# Results of a calculation of electron affinity, minimum direct gap and ionisation energy for films with (001) faces

For this numerical experiment the electron affinity, minimum direct gap and ionisation energy of 15 films with (001) faces were calculated with PBEsol, using VASP, and the results are collected in the following table. The geometries entering the calculations had been obtained earlier by relaxation with PBE.

```
crystal       crystal structure              film  electron affinity (eV)  minimum direct gap (eV)  ionisation energy (eV)
Y2HfO5(001)                Cmcm            10.9 Å                    1.29                      3.3                     4.4
Ge(001)                P4_32_12   5.4 Å, H-capped                    3.45                      1.9                     5.2
SiGeO4(001)              P2_1/c             4.7 Å                    4.33                      4.0                     8.3
ScNbO4(001)              I4_1/a             8.0 Å                    4.36                      3.4                     7.6
Si3Ge(001)                 Cmcm   3.9 Å, H-capped                    3.01                      2.1                     5.1
SiGe(001)                  Pmma  22.4 Å, H-capped                    3.90                      0.6                     4.5
CeO2(001)              I4_1/amd             5.9 Å                    3.57                      1.3                     4.9
CaMoO4(001)              I4_1/a             5.8 Å                    3.88                      3.6                     7.5
MgF2(001)                  Pa-3             7.5 Å                    2.85                      5.3                     8.2
ScTaO4(001)                P2/c            10.3 Å                    3.49                      3.3                     6.8
NaBiO2(001)                C2/c             7.2 Å                    3.15                      1.3                     4.4
KBr(001)              rock salt            16.8 Å                    1.64                      4.1                     5.7
Mg2ZnO3(001)               Immm            18.1 Å                    3.00                      1.4                     4.4
HfO2(001)                rutile             8.1 Å                    2.08                      3.2                     5.3
NaMgAs(001)              P4/nmm             7.2 Å                    2.00                      1.1                     3.0
```

A general tendency emerges from the data, in that a larger minimum direct gap is usually found in crystals with a higher ionisation energy. Not all crystals follow the trend, as Ge(001) and Y2HfO5(001) show. The ionisation energy is higher for Ge(001) (5.2 eV versus 4.4 eV), but the minimum direct gap of Ge(001), 1.9 eV, is smaller than that of Y2HfO5(001), 3.3 eV. The same kind of deviation also occurs for ScNbO4(001) relative to KBr(001), where a higher ionisation energy (7.6 eV versus 5.7 eV) is accompanied by a minimum direct gap that is smaller (3.4 eV versus 4.1 eV). The calculated minimum direct gap reaches its largest value for MgF2(001), namely 5.3 eV, and its smallest for SiGe(001), namely 0.6 eV.